Listed below are 7 crystals that contain gallium. For each, the bulk modulus, Poisson's ratio and minimum optical phonon frequency were calculated with PET-OMAD-S, using UPET.

\begin{tabular}{lrrrr}
\hline
crystal & structure & bulk modulus (GPa) & Poisson's ratio & min. optical phonon at Γ (cm⁻¹) \\
\hline
GaInSbAs & Pmm2 & 49.9 & 0.29 & 49.70 \\
GaAl3As4 & P-4m2 & 66.4 & 0.27 & 69.03 \\
SrGa2Ag3 & P6/mmm & 66.7 & 0.32 & 61.42 \\
GaCdCu & Pmmm & 78.0 & 0.33 & 52.04 \\
Ga2S3 & Cc & 32.5 & 0.19 & 69.85 \\
Ga4Cu2AsPSe4 & C222 & 68.9 & 0.30 & 60.00 \\
SrTiGa2Pt2 & Imm2 & 95.1 & 0.33 & 64.76 \\
\hline
\end{tabular}

The bulk modulus and the Poisson's ratio tend to rise together. Where the bulk modulus is higher, the Poisson's ratio is mostly higher too. GaAl3As4 and GaInSbAs go against this tendency. GaAl3As4 has the higher bulk modulus of the two (66.4 GPa against 49.9 GPa). Yet its Poisson's ratio is lower (0.27 against 0.29). The highest bulk modulus in the table belongs to SrTiGa2Pt2, at 95.1 GPa. The lowest belongs to Ga2S3, at 32.5 GPa. Whether all of these crystals can be produced is not settled by these calculations. Some are known only as computed structures.